Using CP2K with PBE, we computed volume per atom and effective electron mass for 14 crystals that contain tin. The values follow.

```
crystal      structure  volume per atom (Å³)  electron mass (mₑ)
CsRbSnCl6        F-43m                  33.3                0.63
SiGe2SnS5           Cm                  22.8                0.65
K2SnPbCl6       P4/mmm                  36.4                0.24
MgSnO3             R-3                  12.0                0.26
GeSnTeSe           R3m                  28.6                0.31
SnSiO4          P2_1/c                  10.2                0.26
Hf2Ge3SnN8          Pm                  14.9                0.26
HfW2SnN4O4          Cm                  14.1                1.07
Ba4TiSn3O12      Im-3m                  14.6                0.26
Si3Sn2O10         Imm2                  26.5                0.78
Sr3HfSnO7         I4mm                  15.0                0.44
SiGe4SnN8           Pm                  13.2                0.24
Zn4SnS6             Cc                  22.6                0.25
NaSn2BiO6         P4mm                  15.2                0.32
```

In this set, the volume per atom does not follow the effective electron mass in any clear way.

These calculations say nothing about whether all of the crystals can be made. Some are known only on paper.